## Computed effective electron mass and band gap of selected crystals that contain lithium

For 9 crystals that contain lithium, we calculated the effective electron mass and band gap with WC, using FLEUR, and collect the results in the following table. Before these calculations, the structures were relaxed with a different method, PBEsol. The column with the mean atomic mass contains no calculated values. These follow from the formula of each crystal.

| crystal | structure | electron mass (mₑ) | band gap (eV) | mean atomic mass (u) |
|---|---|---|---|---|
| Na4LiF5 | R-3m | 0.617 | 6.42 | 19.4 |
| NaLi7O4 | Cm | 0.648 | 4.30 | 11.3 |
| NaLi7Se4 | P-43m | 0.396 | 2.92 | 32.3 |
| Li3N | P6/mmm | 0.310 | 1.07 | 8.7 |
| LiGaC | half-Heusler | 0.297 | 0.95 | 29.6 |
| NaLiS2 | P6_3/mmc | 0.375 | 0.85 | 23.5 |
| Li4PCl | R-3m | 0.321 | 0.69 | 15.7 |
| NaLi2Bi | Heusler | 0.256 | 0.40 | 61.5 |
| NaLiHgTe2 | P-4m2 | 0.061 | 0.32 | 97.1 |

At the two ends of the range in effective electron mass are NaLi7O4, with 0.648 mₑ, and NaLiHgTe2, with 0.061 mₑ. Looking down the table, one sees that the band gap mostly follows the effective electron mass: crystals with a larger effective electron mass usually have a larger band gap. The trend does not hold for NaLiS2 and Li3N. Although NaLiS2 has the larger effective electron mass of the two (0.375 mₑ against 0.310 mₑ), its band gap is smaller than that of Li3N (0.85 eV against 1.07 eV). The tendency is broken again by Li4PCl and LiGaC. For Li4PCl we find a larger effective electron mass than for LiGaC, namely 0.321 mₑ against 0.297 mₑ, and yet a band gap of 0.69 eV, which is smaller than the 0.95 eV found for LiGaC.

The band gaps from WC are, as a rule, smaller than measured band gaps.